Here we collect calculated values of the distance to the site's neighbours and substitution energy for 9 phosphorus-doped crystals. Every value comes from MACE-MPA-0 calculations run in MACE.

| crystal | crystal structure | defect | mean distance to neighbours (Å) | substitution energy (eV) |
|---|---|---|---|---|
| Ti2C | I4_1/amd | P-doped, cell of 24 atoms | 2.313 | 0.7 |
| Si4Ge | R3m | P-doped, cell of 30 atoms | 2.373 | 0.0 |
| Si4SnC5 | Cm | P-doped, cell of 30 atoms | 2.185 | 1.4 |
| RbTlO | P4/nmm | P-doped, cell of 24 atoms | 2.757 | 4.0 |
| Cu4SbAs | P4mm | P-doped, +2.25% biaxial strain in the (001) plane, cell of 24 atoms | 2.647 | 0.2 |
| HfTe2 | – | P-doped, sheet, cell of 36 atoms | 2.522 | 0.3 |
| Pd2Te2SeS | Pm | P-doped, cell of 24 atoms | 2.467 | 0.6 |
| ScAlGa4N6 | Cm | P-doped, cell of 36 atoms | 2.290 | 3.6 |
| GeSn | Imm2 | P-doped, cell of 30 atoms | 2.548 | 0.1 |

Across the table, the distance to the site's neighbours does not follow the substitution energy in any clear way. The highest substitution energy in the table belongs to P-doped RbTlO, at 4.0 eV, and the lowest to P-doped Si4Ge, at 0.0 eV. The energies below are for neutral defects, where atoms are exchanged with the pure elements.